**Point defects in crystals that contain silicon: maximum atomic spin moment and gap between filled and empty levels**

The table holds calculated maximum atomic spin moment and gap between filled and empty levels for 9 point defects in crystals that contain silicon. All runs used PBEsol in Quantum ESPRESSO.

```
crystal     crystal structure                                      defect  max. spin moment of an atom (μB)  gap between filled and empty levels (eV)
Si2GeN4                    Cc  Si vacancy (site 1 of 2), cell of 27 atoms                              0.44                                      0.00
Si3Ge3N8                   Pm  Ge vacancy (site 2 of 3), cell of 27 atoms                              0.64                                      0.00
Si2SnO6                    C2                  Ga-doped, cell of 36 atoms                              0.12                                      0.00
Hf3Si3N8                   R3                  In-doped, cell of 28 atoms                              0.35                                      0.18
Si3GeO8                  C2/m                                     12.5% N                              0.54                                      0.18
Al2Ga2SiO8                 Cm                                     12.5% N                              0.53                                      0.32
SiO2                   P6_322                                    8.33% Sb                              0.15                                      0.48
Sc2SiGeO7                  Cm                                     7.14% N                              0.49                                      0.50
Si2N2O                 Cmc2_1                  Ir-doped, cell of 60 atoms                              0.35                                      0.56
```

Across this table, knowing the maximum atomic spin moment says little about the gap between filled and empty levels. The 6 crystals that contain oxygen have a mean gap between filled and empty levels of 0.34 eV. The others average 0.06 eV.